## Calculated lattice parameter c and mean nearest-neighbour distance of crystals with the hcp structure

For 12 crystals with the hcp structure, the lattice parameter c and mean nearest-neighbour distance were calculated with AM05. The calculations were performed with VASP, and the results are collected in the table.

| crystal | c (Å) | mean nearest-neighbour distance (Å) |
|---|---|---|
| Rh | 4.3245 | 2.6596 |
| Tc | 4.3477 | 2.6806 |
| Re | 4.4319 | 2.7241 |
| V | 4.6293 | 2.5762 |
| Ag | 4.6803 | 2.8683 |
| W | 4.8849 | 2.7496 |
| Ta | 5.0665 | 2.8696 |
| Sc | 5.0984 | 3.1775 |
| Nb | 5.1741 | 2.8298 |
| Sn | 5.3263 | 3.2975 |
| Lu | 5.3701 | 3.3452 |
| La | 5.9977 | 3.6746 |

Where the lattice parameter c is larger, the mean nearest-neighbour distance is mostly larger too. One deviation from the trend is found when V is compared with Tc: with a larger lattice parameter c (4.6293 Å against 4.3477 Å), V nevertheless has a mean nearest-neighbour distance that is smaller (2.5762 Å against 2.6806 Å). The tendency is also not followed by Nb and Ta. A larger lattice parameter c is computed for Nb (5.1741 Å) than for Ta (5.0665 Å), whereas the mean nearest-neighbour distance of Nb, 2.8298 Å, is smaller than that of Ta, 2.8696 Å. The largest mean nearest-neighbour distance in the table is found for La, at 3.6746 Å, and the smallest for V, at 2.5762 Å.